We ran CHGNet 0.3.0+D3(BJ) calculations in the chgnet package on 9 crystals of space group R-3, and the table shows the resulting volumes per atom. The mean atomic mass in the table was not calculated but simply worked out from each formula.

| crystal | mean atomic mass (u) | volume per atom (Å³) |
|---|---|---|
| AsI3 | 113.91 | 36.9 |
| PI3 | 102.92 | 37.7 |
| ZrHf2S6 | 71.17 | 22.2 |
| Ba2LaRuO6 | 61.06 | 15.8 |
| In2O3 | 55.53 | 13.7 |
| La4Ti3O12 | 46.91 | 12.2 |
| Ga2O3 | 37.49 | 10.3 |
| LiNbO3 | 29.57 | 11.1 |
| Al2O3 | 20.39 | 9.0 |

Sorting the table by volume per atom shows the mean atomic mass mostly rising with it, so crystals with a larger volume per atom usually have a higher mean atomic mass. PI3 and AsI3 break the pattern: PI3 has the larger volume per atom of the two (37.7 Å³ versus 36.9 Å³), and still its mean atomic mass (102.92 u) is lower than that of AsI3 (113.91 u). The series Al2O3 9.0 Å³, Ga2O3 10.3 Å³, In2O3 13.7 Å³ replaces one element by the next heavier one in its group, and the volume per atom increases each time. Averaged over the 6 crystals that contain oxygen, the volume per atom is 12.0 Å³, compared with 32.3 Å³ for the rest. PI3 shows the largest volume per atom in this set, 37.7 Å³, and Al2O3 the smallest, 9.0 Å³.